This table gives the surface energy and mean nearest-neighbour distance of 6 films that contain sodium. Every value was computed with MACE-MPA-0 using MACE.

\begin{tabular}{lrrrr}
\hline
crystal & crystal structure & film & surface energy (J/m²) & mean nearest-neighbour distance (Å) \\
\hline
Na2BiSbO4(100) & C2 & 11.8 Å & 0.442 & 2.1301 \\
NaSrAs(10-10) & P-62m & 20.2 Å & 0.655 & 3.0490 \\
Na3In(100) & I4/mmm & 7.3 Å & 0.246 & 3.2725 \\
NaCoO2(11-20) & R-3m & 5.9 Å & 0.918 & 1.9860 \\
Na3Li3Sb2(11-20) & P3m1 & 12.7 Å & 0.335 & 2.9086 \\
Na3Sb(0001) & P6\_3/mmc & 4.7 Å & 0.243 & 3.1388 \\
\hline
\end{tabular}

At 0.918 J/m², the surface energy of NaCoO2(11-20) is the highest listed. Na3Sb(0001) sits at the other end with 0.243 J/m². Sorting by mean nearest-neighbour distance shows a tendency: the larger the mean nearest-neighbour distance, the lower the surface energy, with some departures. Consider NaSrAs(10-10) and Na2BiSbO4(100). Although the mean nearest-neighbour distance of NaSrAs(10-10) is larger (3.0490 Å against 2.1301 Å), its surface energy is higher: 0.655 J/m² against 0.442 J/m². Crystals that contain antimony, 3 in all, reach a mean surface energy of 0.340 J/m². The remaining ones come to 0.606 J/m².